Minimum direct gaps: values for crystals that contain tin

The following entries cover 6 crystals that contain tin. Their minimum direct gaps are calculated values, obtained with vdW-DF2 in SIESTA. The geometries were taken from an earlier relaxation with rev-vdW-DF2. The column of mean atomic mass is fixed by the formula of each crystal and is not a computed result.

```
crystal           mean atomic mass (u)  minimum direct gap (eV)
ScSnSbTe4 (R3m)                 113.69                      0.5
GeSn3O4 (Cm)                     61.59                      1.9
HfSnSe2S2 (P3m1)                 86.54                      1.0
ZrSnSe2S2 (P3m1)                 72.00                      0.9
SnSb2Te4 (R-3m)                 124.66                      0.2
SnBiSbTe4 (C2/m)                137.12                      0.3
```

On the whole, the mean atomic mass is lower where the minimum direct gap is larger. The tendency does not hold for HfSnSe2S2 and ZrSnSe2S2. With a minimum direct gap of 1.0 eV, HfSnSe2S2 exceeds ZrSnSe2S2 (0.9 eV), while its mean atomic mass of 86.54 u is higher than the 72.00 u of ZrSnSe2S2. Averaged over the 3 crystals that contain tellurium, the minimum direct gap is 0.3 eV. The remaining crystals average 1.3 eV. In this table the largest minimum direct gap belongs to GeSn3O4 (1.9 eV) and the smallest to SnSb2Te4 (0.2 eV).